Computed lattice parameter a and density of crystals with the bcc structure

For 11 crystals with the bcc structure, the lattice parameter a and density were obtained from PET-OMat-S calculations carried out in UPET 0.3.1, and the results are compiled below.

| crystal | a (Å) | density (g/cm³) |
|---|---|---|
| Rb | 5.651 | 1.6 |
| Sr | 4.756 | 2.7 |
| Gd | 4.041 | 7.9 |
| In | 3.810 | 6.9 |
| Li | 3.429 | 0.6 |
| Ga | 3.381 | 6.0 |
| Al | 3.247 | 2.6 |
| Pt | 3.160 | 20.5 |
| Cu | 2.872 | 8.9 |
| Mn | 2.828 | 8.1 |
| Ni | 2.788 | 9.0 |

Among the crystals listed, Rb exhibits the largest lattice parameter a, at 5.651 Å, while Ni exhibits the smallest, at 2.788 Å. Crystals with a higher density tend to show a smaller lattice parameter a. An exception is provided by Gd and Al: Gd has the higher density (7.9 g/cm³ against 2.6 g/cm³), yet its lattice parameter a is larger (4.041 Å against 3.247 Å). The trend is also broken by Sr and Li, since the density of Sr (2.7 g/cm³) is higher than that of Li (0.6 g/cm³), while the lattice parameter a of Sr (4.756 Å) is larger than that of Li (3.429 Å).